Crystals that contain zinc: calculated band gaps

Calculated values of the band gaps for 10 crystals that contain zinc are summarized below. The calculations used HSE06@PBE as implemented in GPAW 26.7.0. Relaxation of the crystal structures had been carried out earlier, with PBEsol. The column for the mean atomic mass is derived from the formula rather than from the calculations. These results do not indicate whether the crystals can all be made. Some of them have so far existed only on paper.

| crystal | structure | band gap (eV) | mean atomic mass (u) |
|---|---|---|---|
| Cs4ZnCl6 | Im-3m | 5.266 | 73.6 |
| ZnSnO2 | P2_1/m | 1.704 | 54.0 |
| HfZn2SnO6 | P2_1/c | 4.196 | 52.4 |
| ZnWO4 | P2/c | 4.745 | 52.2 |
| ZnGeP2 | I-42d | 1.866 | 50.0 |
| ZnCd2F6 | Immm | 5.199 | 44.9 |
| Li2ZnCdP2 | R3m | 1.830 | 42.3 |
| NaZnP | half-Heusler | 1.435 | 39.8 |
| Ca4ZnCdN4 | Cmmm | 1.376 | 39.4 |
| Zn3P2O8 | P2_1/c | 5.658 | 29.7 |

The data give no clear sign that the band gap depends on the mean atomic mass. The band gap ranges from 1.376 eV for Ca4ZnCdN4 to 5.658 eV for Zn3P2O8.